## Table of mean nearest-neighbour distance and formation energy for crystals of two elements

Using VASP with SOGGA11, I obtained mean nearest-neighbour distance and formation energy for 8 crystals of two elements. These are listed in the table.

| crystal | structure | mean nearest-neighbour distance (Å) | formation energy (eV/atom) |
|---|---|---|---|
| ThBi | R-3m | 3.35 | -0.264 |
| HfN | NiAs type | 2.26 | -1.813 |
| TaMo7 | P4/mmm | 2.73 | -0.067 |
| Pd2B | I4/mcm | 2.34 | -0.072 |
| ThBi | NiAs type | 3.23 | -0.513 |
| Si2Ge | I4_1/amd | 2.37 | 0.010 |
| Ga2Mo3 | P4/mbm | 2.55 | 0.136 |
| ThBi | CsCl type | 3.34 | -0.537 |

Comparing the mean nearest-neighbour distance with the formation energy, I find no consistent pattern. Of all the crystals, Ga2Mo3 has the highest formation energy, at 0.136 eV/atom, and HfN has the lowest, at -1.813 eV/atom.